### Computed values: band gap and mean nearest-neighbour distance of films that contain tellurium

Here are 11 films that contain tellurium. For each one the table gives the band gap and mean nearest-neighbour distance. These are calculated values, from AM05 runs in SIESTA.

| crystal | crystal structure | film | band gap (eV) | mean nearest-neighbour distance (Å) |
|---|---|---|---|---|
| SrMgTeSe(11-20) | R3m | 4.3 Å | 2.42 | 2.72 |
| Zn5TeSe2S2(100) | I-4m2 | 4.0 Å | 2.28 | 2.36 |
| Cd3TeSeS(010) | Cm | 4.3 Å | 2.27 | 2.55 |
| ZnTe(11-20) | wurtzite | 10.7 Å | 2.15 | 2.62 |
| KInTe2(101) | I4/mcm | 5.7 Å | 1.92 | 3.00 |
| HgCdTe2(11-20) | P3m1 | 6.9 Å | 1.75 | 2.78 |
| Hg2TeS(11-20) | R3m | 4.4 Å | 1.74 | 2.56 |
| MgTe(10-10) | NiAs type | 7.3 Å | 1.57 | 2.93 |
| CdHgTeSe(11-20) | R3m | 8.9 Å | 1.07 | 2.67 |
| Cd3Hg3Te2Se4(11-20) | – | 7 Å, Se at the surface | 0.97 | 2.71 |
| PtTe2(10-10) | CdI2 type | 10.5 Å | 0.00 | 2.67 |

The largest mean nearest-neighbour distance belongs to KInTe2(101), with 3.00 Å. The smallest mean nearest-neighbour distance belongs to Zn5TeSe2S2(100), with 2.36 Å. These crystals show no clear relation between mean nearest-neighbour distance and band gap.